# Computed values of band gap and ionisation energy for films that contain gallium

The table lists the band gap and ionisation energy of 13 films that contain gallium, all calculated with MS2 in GPAW. All crystals were taken in structures that had already been relaxed with PBEsol.

\begin{tabular}{lrrrr}
\hline
crystal & crystal structure & film & band gap (eV) & ionisation energy (eV) \\
\hline
Ga2SbAs(110) & – & 8 Å, Sb at the surface & 0.55 & 4.557 \\
Ga3As2N(11-20) & P3m1 & 5.6 Å & 0.78 & 5.224 \\
GaIn3As2P2(010) & Cm & 6.2 Å & 0.54 & 5.242 \\
GaAlAs2(010) & Cm & 10.1 Å & 0.96 & 5.375 \\
GaCuSe2(110) & I-42d & 5.9 Å & 0.67 & 5.380 \\
GaAs(110) & zinc blende & 4.0 Å & 1.70 & 5.380 \\
Ga3AsP2(100) & I-4m2 & 7.8 Å & 1.24 & 5.386 \\
GaP(10-10) & wurtzite & 13.3 Å & 1.60 & 5.446 \\
Al4GaP5(100) & I-4 & 13.0 Å & 1.08 & 5.738 \\
GaN(110) & zinc blende & 6.4 Å & 1.83 & 5.937 \\
Al2GaP3(11-20) & P3m1 & 7.7 Å & 1.65 & 5.947 \\
Ga5B2N7(110) & – & 11 Å, B at the surface & 1.53 & 6.359 \\
Al2Ga2GeO8(001) & C2/m & 15.2 Å & 1.78 & 6.933 \\
\hline
\end{tabular}

The band gap tended to follow the ionisation energy. Crystals whose ionisation energy was higher generally showed a larger band gap. One counterexample was Al4GaP5(100), whose ionisation energy of 5.738 eV was higher than that of GaAs(110), at 5.380 eV. Its band gap, 1.08 eV, was nevertheless smaller than the 1.70 eV found for GaAs(110). The values for Ga5B2N7(110) and GaN(110) did not follow the tendency either. The ionisation energy was 6.359 eV for Ga5B2N7(110) and 5.937 eV for GaN(110), so it was higher for Ga5B2N7(110), and yet the band gap of Ga5B2N7(110), at 1.53 eV, was smaller than the 1.83 eV of GaN(110). No crystal in the table had an ionisation energy above that of Al2Ga2GeO8(001), which was 6.933 eV, or below that of Ga2SbAs(110), which was 4.557 eV.